**Calculated change in volume per atom and distance to the site's neighbours for aluminium-doped crystals**

Below are 14 aluminium-doped crystals. We calculated their change in volume per atom and distance to the site's neighbours with PET-OMat-S, using UPET.

| crystal | crystal structure | defect | change in volume (%) | mean distance to neighbours (Å) |
|---|---|---|---|---|
| Ni4As3Se5 | R3 | Al-doped, cell of 24 atoms | 2.65 | 2.57 |
| CoGe | P2_13 | Al-doped, cell of 32 atoms | -0.50 | 2.66 |
| GeSn | zinc blende | Al-doped, cell of 32 atoms | -1.49 | 2.52 |
| Si2GeSn | P-4m2 | Al-doped, cell of 32 atoms | 0.57 | 2.57 |
| Si4Ge3Sn5 | P3m1 | Al-doped, cell of 36 atoms | 0.07 | 2.59 |
| TaSiC2 | P6_3mc | Al-doped, cell of 32 atoms | 1.11 | 2.05 |
| Mg3MnO4 | C2/m | Al-doped, cell of 48 atoms | -0.67 | 2.00 |
| CaZnF4 | Cmmm | Al-doped, cell of 24 atoms | -2.14 | 1.86 |
| LaB6 | Pm-3m | Al-doped, cell of 28 atoms | 5.63 | 2.01 |
| Ge2SiN4 | P2_1/m | Al-doped, cell of 28 atoms | 0.16 | 1.86 |
| Co3S4 | Fd-3m | Al-doped, cell of 28 atoms | 2.47 | 2.37 |
| CoNiSi2 | Pmmm | Al-doped, −3.6% biaxial strain in the (100) plane, cell of 32 atoms | 3.99 | 2.68 |
| SiGeO4 | Cmmm | Al-doped, cell of 24 atoms | 1.94 | 1.90 |
| NiSi2 | fluorite | Al-doped, cell of 24 atoms | 0.26 | 2.39 |

Al-doped Mg3MnO4 and Al-doped LaB6 have almost the same distance to the site's neighbours, 2.00 Å and 2.01 Å. Their change in volume per atom differs clearly: -0.67 % for Al-doped Mg3MnO4, 5.63 % for Al-doped LaB6. We find no clear link between distance to the site's neighbours and change in volume per atom in this data.